Table of films with (001) faces with surface energy and maximum atomic spin moment

Each row of the table is one of 8 films with (001) faces. The columns give the surface energy and maximum atomic spin moment. These are results of PBEsol calculations in VASP.

```
crystal     crystal structure    film  surface energy (J/m²)  max. spin moment of an atom (μB)
FeCo2(001)             I4/mmm  21.3 Å                   3.06                             2.467
MnAu2(001)             I4/mmm  12.9 Å                   1.61                             3.874
Fe(001)                   bcc   8.4 Å                   3.05                             2.895
EuTe(001)           rock salt  12.7 Å                   0.41                             6.631
FeCoP(001)               Pnma   6.5 Å                   2.41                             2.057
Ni4Pd(001)               C2/m  15.9 Å                   2.77                             0.787
CrSb2(001)               Pnnm   7.8 Å                   0.99                             3.418
MnSe(001)           rock salt   5.2 Å                   0.32                             4.178
```

- The maximum atomic spin moment ranges from 0.787 μB for Ni4Pd(001) to 6.631 μB for EuTe(001).
- The surface energy and the maximum atomic spin moment tend to move in opposite directions. There may be exceptions.
- Not every pair follows the trend. For FeCo2(001), the surface energy is 3.06 J/m² and the maximum atomic spin moment is 2.467 μB. For Ni4Pd(001), they are 2.77 J/m² and 0.787 μB. So FeCo2(001) has the higher surface energy but the larger maximum atomic spin moment.
- Fe(001) and FeCoP(001) are another exception. Fe(001) has the higher surface energy, with 3.05 J/m² against 2.41 J/m². Yet its maximum atomic spin moment of 2.895 μB is larger than that of FeCoP(001), which is 2.057 μB.